## Gap between filled and empty levels and maximum atomic spin moment for a set of point defects in crystals that contain germanium

This entry records calculated gap between filled and empty levels and maximum atomic spin moment for 6 point defects in crystals that contain germanium. All values were obtained with PBEsol as implemented in GPAW.

```
crystal	crystal structure	defect	gap between filled and empty levels (eV)	max. spin moment of an atom (μB)
SiGe3	C2/m	Mn-doped, cell of 32 atoms	0.000	2.971
GeSnO4	P-42_1m	12.5% V	0.349	0.945
SiGe5N8	I-4	Ge vacancy (site 1 of 2), cell of 27 atoms	0.000	0.259
ZnGeN2	Pna2_1	Si-doped, cell of 32 atoms	0.293	0.194
SiGeSn2O8	C2	Al-doped, cell of 24 atoms	0.082	0.120
Mg2SiGeO6	R3	Mg-on-Ge antisite, cell of 40 atoms	0.000	0.114
```

The maximum atomic spin moment and the gap between filled and empty levels do not appear to be related in any clear way here.